### Minimum optical phonon frequency, volume per atom and minimum direct gap of crystals of two elements

This file holds minimum optical phonon frequency, volume per atom and minimum direct gap for 13 crystals of two elements. The values come from PBEsol calculations run in the unnamed plane-wave code.

```json
[
  {"crystal": "SiO2 (Pbca)", "min. optical phonon at Γ (cm⁻¹)": 204.3, "volume per atom (Å³)": 8.108, "minimum direct gap (eV)": 5.73},
  {"crystal": "ZrO2 (C2/m)", "min. optical phonon at Γ (cm⁻¹)": 95.4, "volume per atom (Å³)": 14.687, "minimum direct gap (eV)": 4.64},
  {"crystal": "HfO2 (Pca2_1)", "min. optical phonon at Γ (cm⁻¹)": 120.0, "volume per atom (Å³)": 11.020, "minimum direct gap (eV)": 4.56},
  {"crystal": "SiSe2 (C222_1)", "min. optical phonon at Γ (cm⁻¹)": -33.8, "volume per atom (Å³)": 27.904, "minimum direct gap (eV)": 1.89},
  {"crystal": "CaTe (NiAs type)", "min. optical phonon at Γ (cm⁻¹)": 84.6, "volume per atom (Å³)": 31.522, "minimum direct gap (eV)": 1.79},
  {"crystal": "GaSe (Pnnm)", "min. optical phonon at Γ (cm⁻¹)": 49.0, "volume per atom (Å³)": 25.749, "minimum direct gap (eV)": 1.59},
  {"crystal": "TeO3 (R-3c)", "min. optical phonon at Γ (cm⁻¹)": 199.7, "volume per atom (Å³)": 11.680, "minimum direct gap (eV)": 1.40},
  {"crystal": "SnO2 (Pbca)", "min. optical phonon at Γ (cm⁻¹)": 85.4, "volume per atom (Å³)": 12.729, "minimum direct gap (eV)": 1.21},
  {"crystal": "Si13C (R3)", "min. optical phonon at Γ (cm⁻¹)": 156.1, "volume per atom (Å³)": 18.229, "minimum direct gap (eV)": 1.20},
  {"crystal": "HfS2 (P2_1/c)", "min. optical phonon at Γ (cm⁻¹)": 73.3, "volume per atom (Å³)": 19.493, "minimum direct gap (eV)": 1.12},
  {"crystal": "AlSb (wurtzite)", "min. optical phonon at Γ (cm⁻¹)": 44.5, "volume per atom (Å³)": 29.159, "minimum direct gap (eV)": 0.97},
  {"crystal": "Co2O3 (R-3c)", "min. optical phonon at Γ (cm⁻¹)": 268.3, "volume per atom (Å³)": 8.319, "minimum direct gap (eV)": 0.62},
  {"crystal": "Si3Ge5 (R3m)", "min. optical phonon at Γ (cm⁻¹)": 53.7, "volume per atom (Å³)": 21.684, "minimum direct gap (eV)": 0.49}
]
```

The table shows a trend. Where the minimum optical phonon frequency is higher, the volume per atom is mostly smaller. Compare CaTe and GaSe. CaTe has the higher minimum optical phonon frequency, 84.6 cm⁻¹ against 49.0 cm⁻¹. But its volume per atom is larger, 31.522 Å³ against 25.749 Å³. A negative phonon frequency in this table is an imaginary frequency. It shows that the structure, as given, is not stable.